Comparing films with (100) faces by maximum atomic spin moment and mean nearest-neighbour distance

Here we look at 11 films with (100) faces. For each one, the table gives the maximum atomic spin moment and mean nearest-neighbour distance as calculated with PBEsol using the unnamed code.

```
crystal            crystal structure                     film  max. spin moment of an atom (μB)  mean nearest-neighbour distance (Å)
VO2(100)                           –    9 Å, O at the surface                             1.036                                 1.83
TaCrO4(100)                   Pmn2_1                    7.6 Å                             2.254                                 1.85
MnCoF4(100)                     Cmmm                   10.1 Å                             4.154                                 2.01
Mg9Zn4Cu2O15(100)                  –  13 Å, Cu at the surface                             0.359                                 2.02
K4IrO4(100)                     I4/m                   15.6 Å                             1.100                                 2.22
CaCo2P2(100)                  I4/mmm                    3.8 Å                             0.000                                 2.26
CoRuSiGe(100)                   P2_1                    4.6 Å                             0.497                                 2.35
FeNi3(100)                    I4/mmm                    3.5 Å                             2.926                                 2.37
CoRh(100)                       C2/m                    4.2 Å                             1.991                                 2.44
CoCu4(100)                      C2/m                   10.9 Å                             1.556                                 2.46
PaPbSb(100)                        –   9 Å, Pb at the surface                             0.777                                 3.07
```

Within this table, knowing the maximum atomic spin moment of a crystal does not help to predict its mean nearest-neighbour distance in any clear way. A quick scan shows that the mean nearest-neighbour distance ranges from 1.83 Å for VO2(100) up to 3.07 Å for PaPbSb(100).